Table of mean nearest-neighbour distance and longitudinal speed of sound for crystals of space group R3

For 10 crystals of space group R3, the mean nearest-neighbour distance and longitudinal speed of sound listed here were obtained from calculations with PBE, carried out in the unnamed code.

| crystal | mean nearest-neighbour distance (Å) | longitudinal speed of sound (km/s) |
|---|---|---|
| Li2TaPO6 | 1.8049 | 7.7 |
| LuScAlBiO6 | 2.0432 | 5.7 |
| LaSc2GaO6 | 2.0659 | 6.6 |
| HfZnFe2O6 | 1.9712 | 5.8 |
| Ga7Sb3P4 | 2.4522 | 4.9 |
| ZnCdSn2O6 | 2.0823 | 5.1 |
| Al3GaIn4O12 | 1.9626 | 6.7 |
| Zn4SiGeSn2O12 | 1.9237 | 7.0 |
| Ti2AlCuO6 | 1.9091 | 7.8 |
| AlGa3O6 | 1.9254 | 7.7 |

The mean nearest-neighbour distance ranges from 1.8049 Å for Li2TaPO6 to 2.4522 Å for Ga7Sb3P4. Crystals with a higher longitudinal speed of sound tend, on the whole, to have a smaller mean nearest-neighbour distance. Compare LaSc2GaO6 and LuScAlBiO6: the longitudinal speed of sound is higher for LaSc2GaO6 (6.6 km/s against 5.7 km/s), whereas the mean nearest-neighbour distance of LaSc2GaO6 is larger (2.0659 Å against 2.0432 Å). This does not follow the tendency.